## Effective electron mass and mean nearest-neighbour distance of sheets that contain selenium

The table lists effective electron mass and mean nearest-neighbour distance for 10 sheets that contain selenium. All values were calculated with PBE in GPAW.

| crystal | electron mass (mₑ) | mean nearest-neighbour distance (Å) |
|---|---|---|
| PbSe | 0.13 | 2.82 |
| Ga4In4Se5S3 | 0.20 | 2.48 |
| Bi3Sb3Te6Se2S | 0.10 | 2.96 |
| Bi4Te5Se | 0.10 | 3.05 |
| Ga2SeS | 0.19 | 2.44 |
| GeSb2Te3Se | 0.10 | 2.95 |
| Ga8Se5S3 | 0.19 | 2.43 |
| Ge3PbSe4 | 0.54 | 2.59 |
| BiSb3Se6 | 0.12 | 2.82 |
| Ga8TeSe3S4 | 0.19 | 2.45 |

- Bi4Te5Se has the largest mean nearest-neighbour distance in the table, at 3.05 Å. Ga8Se5S3 has the smallest, at 2.43 Å.
- Crystals with a larger mean nearest-neighbour distance mostly have a smaller effective electron mass.
- One exception involves Ge3PbSe4 and Ga2SeS. Of the two, Ge3PbSe4 has the larger mean nearest-neighbour distance, 2.59 Å to 2.44 Å. Its effective electron mass, at 0.54 mₑ, is larger than the 0.19 mₑ of Ga2SeS.